The table lists Drude plasma energy and shear modulus for 8 crystals of space group P2/m. All values were calculated with PBEsol in the unnamed code.

| crystal | Drude plasma energy (eV) | shear modulus (GPa) |
|---|---|---|
| WMo3 | 8.325 | 135 |
| NbMo3 | 7.697 | 110 |
| NbWMo2 | 7.368 | 118 |
| TaWMo2 | 7.017 | 123 |
| TiTaMo2 | 6.867 | 63 |
| TiNbMo2 | 6.705 | 57 |
| TiMo3 | 6.603 | 90 |
| Al5Co | 5.186 | 62 |

WMo3 has the highest Drude plasma energy, at 8.325 eV. Al5Co has the lowest, at 5.186 eV. Drude plasma energy and shear modulus tend to go together. Where the Drude plasma energy is higher, the shear modulus is usually higher too. Compare NbMo3 with TaWMo2. NbMo3 has the higher Drude plasma energy: 7.697 eV against 7.017 eV. Its shear modulus is lower, though: 110 GPa against 123 GPa. The Drude plasma energy of TiNbMo2 is 6.705 eV. For TiMo3, it is 6.603 eV, nearly the same. But the shear modulus values are 57 GPa and 90 GPa.